Table of density of states near the Fermi level and work function for films that contain tantalum

This table holds calculated density of states near the Fermi level and work function for 9 films that contain tantalum. The method was vdW-DF-C09, run in SIESTA 5.4.2. The structures used here come from an earlier relaxation with PBEsol.

```
crystal	crystal structure	film	DOS within 0.2 eV of the Fermi level (states/eV per atom)	work function (eV)
TaNb(100)	P2_1/m	8.4 Å	1.2	3.559
TaW3(010)	Cmmm	6.8 Å	0.8	4.702
Ta2Be(101)	I4/mcm	9.4 Å	0.8	3.764
TaNb3V2C6(100)	C2/m	4.6 Å	0.7	4.207
TaWSi4(100)	Cmmm	9.1 Å	0.5	4.208
TaN(10-10)	NiAs type	7.5 Å	0.5	4.074
TaC(110)	rock salt	7.9 Å	0.5	3.943
TaCrO4(100)	Cmmm	9.7 Å	0.4	4.858
Zr2TaN3(10-10)	–	8 Å, Ta at the surface	0.3	3.430
```

TaCrO4(100) has the largest work function in the table, at 4.858 eV. Zr2TaN3(10-10) has the smallest, at 3.430 eV. The table shows no clear relation between the work function and the density of states near the Fermi level.